**Crystals of space group Pm that contain nitrogen compared by lattice parameter b and minimum direct gap**

For 7 crystals of space group Pm that contain nitrogen we give the lattice parameter b and minimum direct gap. All values were computed with optB88-vdW using SIESTA 5.4.2.

| crystal | b (Å) | minimum direct gap (eV) |
|---|---|---|
| Hf3Ge3N8 | 3.3125 | 1.4 |
| Si2GeN4 | 3.0009 | 3.5 |
| Hf2GeN4 | 3.4156 | 1.2 |
| Ge3Sn3N8 | 3.3061 | 0.2 |
| Si3Ge3N8 | 3.0333 | 3.0 |
| Al2GaInN4 | 3.2525 | 1.7 |
| YGaIn2N4 | 3.5643 | 0.7 |

The extremes of minimum direct gap are Si2GeN4 with 3.5 eV and Ge3Sn3N8 with 0.2 eV. Crystals with a larger lattice parameter b mostly have a smaller minimum direct gap. Compare Hf2GeN4 with Ge3Sn3N8: the lattice parameter b is 3.4156 Å and 3.3061 Å respectively, so Hf2GeN4 has the larger lattice parameter b, yet its minimum direct gap is larger (1.2 eV against 0.2 eV).